## Electron affinity, mean nearest-neighbour distance and ionisation energy of films with (100) faces

For 11 films with (100) faces, the table gives the electron affinity, mean nearest-neighbour distance and ionisation energy as calculated with r2SCAN in the unnamed plane-wave code.

```
crystal           crystal structure                   film  electron affinity (eV)  mean nearest-neighbour distance (Å)  ionisation energy (eV)
ZrO2(100)                  P4_2/nmc                  9.0 Å                    1.85                               2.0581                    5.34
Na4MgTe2Cl2(100)             I4/mmm                  8.8 Å                    2.56                               2.7632                    4.55
SrCaTi2O6(100)                I-42m                 10.8 Å                    3.50                               1.9768                    6.52
Ga5AsP3N(100)                  Imm2                  5.6 Å                    4.92                               2.2285                    5.03
Zn4CdTe4Se(100)                Imm2                  6.4 Å                    3.51                               2.5484                    5.57
Cu2GeS3(100)                   Imm2                  9.4 Å                    4.89                               2.2224                    5.29
SiO2(100)                         –  8 Å, O at the surface                    3.55                               1.7298                    9.00
Cu2SiTe3(100)                  Imm2                  4.2 Å                    3.87                               2.4673                    4.75
In2AgAsSe2(100)               I-4m2                  8.5 Å                    4.66                               2.5853                    4.70
Zn3Hg2Se5(100)                 Imm2                  8.2 Å                    4.27                               2.4479                    5.82
Sr2MgSb2(100)                Cmc2_1                  7.1 Å                    3.25                               2.9877                    3.81
```

A higher ionisation energy generally goes with a smaller mean nearest-neighbour distance. An exception: Zn4CdTe4Se(100), with a higher ionisation energy than Ga5AsP3N(100) (5.57 eV against 5.03 eV), has a mean nearest-neighbour distance of 2.5484 Å, which is larger than the 2.2285 Å of Ga5AsP3N(100). Zn3Hg2Se5(100) and ZrO2(100) deviate too: the higher ionisation energy belongs to Zn3Hg2Se5(100) (5.82 eV, against 5.34 eV for ZrO2(100)), but so does the larger mean nearest-neighbour distance (2.4479 Å, against 2.0581 Å).